## Table of surface energy, electron affinity and minimum direct gap for films with (001) faces

All values in the table were calculated with PBE in SIESTA and give the surface energy, electron affinity and minimum direct gap of 14 films with (001) faces.

```
crystal       crystal structure    film  surface energy (J/m²)  electron affinity (eV)  minimum direct gap (eV)
GeSnO4(001)              P2_1/c   5.1 Å                  1.101                    6.28                     0.93
ZnO(001)              rock salt  10.8 Å                  0.867                    3.94                     2.19
SiO2(001)                rutile  16.2 Å                  2.790                    4.37                     2.25
ScAlO3(001)                C2/m  11.5 Å                  1.625                    3.10                     3.40
BaI2(001)                  Pnma  16.3 Å                  0.142                    1.88                     4.07
MgTa2O6(001)           P4_2/mnm  18.5 Å                  2.009                    4.54                     2.77
TiS2(001)                 Fd-3m   9.6 Å                  0.412                    5.59                     0.20
CsCl(001)             rock salt   7.1 Å                  0.111                    0.39                     5.18
CaWO4(001)               I4_1/a   8.6 Å                  0.510                    3.43                     3.89
LiO2(001)                  Pnnm   5.3 Å                  0.321                    4.24                     0.35
AlPO4(001)                 P2_1   4.5 Å                  0.495                    2.60                     5.65
LaNbO4(001)              I4_1/a  11.7 Å                  0.677                    2.91                     3.91
ZrTiO4(001)                P2/c   7.6 Å                  1.032                    3.47                     2.46
TaAlO4(001)                P2/c   9.9 Å                  1.529                    3.76                     2.90
```

In the table, the largest electron affinity belongs to GeSnO4(001) (6.28 eV) and the smallest electron affinity to CsCl(001) (0.39 eV). A larger electron affinity mostly goes with a smaller minimum direct gap. Against this tendency, MgTa2O6(001) has a larger electron affinity than ZnO(001) (4.54 eV and 3.94 eV) and still a larger minimum direct gap (2.77 eV and 2.19 eV).